### Maximum gap near the Fermi level and distance to the site's neighbours computed for silver-doped crystals

This table contains calculated values of the maximum gap near the Fermi level and distance to the site's neighbours for 11 silver-doped crystals. The calculations were made with PBEsol in the unnamed code.

\begin{tabular}{lrrrr}
\hline
crystal & crystal structure & defect & max. gap near the Fermi level (eV) & mean distance to neighbours (Å) \\
\hline
TiO2 & I4\_1/amd & Ag-doped, cell of 30 atoms & 1.045 & 2.04 \\
CdCu2SiS4 & Pmn2\_1 & Ag-doped, cell of 32 atoms & 1.229 & 2.49 \\
KNaLi6Pb2O8 & P1 & Ag-doped, cell of 36 atoms & 1.292 & 2.27 \\
GaCuTe2 & I-42d & Ag-doped, cell of 40 atoms & 0.322 & 2.71 \\
MgSe & rock salt & Ag-doped, cell of 54 atoms & 1.423 & 2.75 \\
KSbO3 & R-3 & Ag-doped, cell of 40 atoms & 1.889 & 2.74 \\
YPtSb & half-Heusler & Ag-doped, cell of 48 atoms & 0.349 & 2.87 \\
GeO2 & P4\_12\_12 & Ag-doped, cell of 24 atoms & 1.660 & 1.95 \\
Li2AlGaO4 & C222\_1 & Ag-doped, cell of 32 atoms & 2.364 & 2.29 \\
ZnS & R3m & Ag-doped, cell of 30 atoms & 1.819 & 2.44 \\
KLiSe & P4/nmm & Ag-doped, cell of 48 atoms & 2.344 & 2.71 \\
\hline
\end{tabular}

The largest distance to the site's neighbours in the table is found for Ag-doped YPtSb (2.87 Å), the smallest for Ag-doped GeO2 (1.95 Å). Sorting by the maximum gap near the Fermi level does not bring the distance to the site's neighbours into any recognisable order. For the 5 crystals that contain oxygen, the distance to the site's neighbours averages 2.26 Å. The remaining crystals average 2.66 Å.